Calculated density and minimum direct gap of crystals that contain antimony

This table gives the density and minimum direct gap for 11 crystals that contain antimony. The values come from calculations with WC, done in SIESTA 5.4.2.

\begin{tabular}{lrrr}
\hline
crystal & structure & density (g/cm³) & minimum direct gap (eV) \\
\hline
PbSbAsO6 & P312 & 6.59 & 2.245 \\
BiSbAs2O10 & P-1 & 5.33 & 0.980 \\
NaSbSeO & R3m & 5.10 & 1.783 \\
LiSbSeO & R3m & 5.34 & 1.952 \\
TaSbO5 & I4mm & 4.82 & 1.632 \\
TiCoSb & half-Heusler & 7.59 & 1.795 \\
Li3Sb & P6\_3/mmc & 3.00 & 1.738 \\
Ba2LaSbO6 & C2/m & 6.48 & 3.438 \\
Ga3SbAsP & Imm2 & 5.01 & 0.203 \\
InAlSb2 & R3m & 4.96 & 0.372 \\
ZnAlSbSe & R3m & 4.58 & 0.204 \\
\hline
\end{tabular}

At the top of the range in minimum direct gap stands Ba2LaSbO6, with 3.438 eV. At the bottom stands Ga3SbAsP, with 0.203 eV. Most crystals with a larger minimum direct gap also have a higher density. The rule is not strict. Li3Sb and Ga3SbAsP go against this tendency. The minimum direct gap of Li3Sb is larger, 1.738 eV against 0.203 eV. Yet its density is lower, 3.00 g/cm³ against 5.01 g/cm³. The same holds for Ba2LaSbO6 and TiCoSb. The minimum direct gap of Ba2LaSbO6 is 3.438 eV, and that of TiCoSb is 1.795 eV. So Ba2LaSbO6 has the larger minimum direct gap. But the density of Ba2LaSbO6 is lower, with 6.48 g/cm³ against 7.59 g/cm³. The 6 crystals that contain oxygen have a mean minimum direct gap of 2.005 eV. For the others, the mean is 0.862 eV.